Computed values of density, elastic constant C13 and elastic constant C44 for crystals of space group P4/mmm

Listed below are the calculated density, elastic constant C13 and elastic constant C44 of 12 crystals of space group P4/mmm. All values come from PBEsol calculations carried out in VASP.

\begin{tabular}{lrrr}
\hline
crystal & density (g/cm³) & C13 (GPa) & C44 (GPa) \\
\hline
NiIr3 & 19.977 & 250.5 & 238.26 \\
PdRuSi2 & 8.372 & 193.2 & 62.28 \\
AgPd2Sn & 11.157 & 145.3 & 66.32 \\
MgZn3O4 & 6.109 & 139.6 & 95.76 \\
Mn2CoNi & 8.196 & 134.2 & 114.94 \\
CdFeO2 & 7.242 & 129.6 & 39.83 \\
BaSrTi2O6 & 5.653 & 106.8 & 118.13 \\
Ba2TiTaO6 & 7.545 & 99.9 & 104.01 \\
AuPdSn4 & 9.167 & 73.9 & 5.06 \\
Ti2NbAl5 & 4.267 & 70.0 & 102.01 \\
SrAlS2F & 3.760 & 42.9 & 56.24 \\
CsZn4AsP2 & 5.151 & 21.3 & 21.72 \\
\hline
\end{tabular}

On the whole, a higher elastic constant C13 goes together with a higher density in this table. An exception is found in MgZn3O4 and AuPdSn4: although the elastic constant C13 of MgZn3O4 is higher (139.6 GPa against 73.9 GPa), its density is lower than that of AuPdSn4 (6.109 g/cm³ against 9.167 g/cm³). The density ranges from 3.760 g/cm³ for SrAlS2F to 19.977 g/cm³ for NiIr3.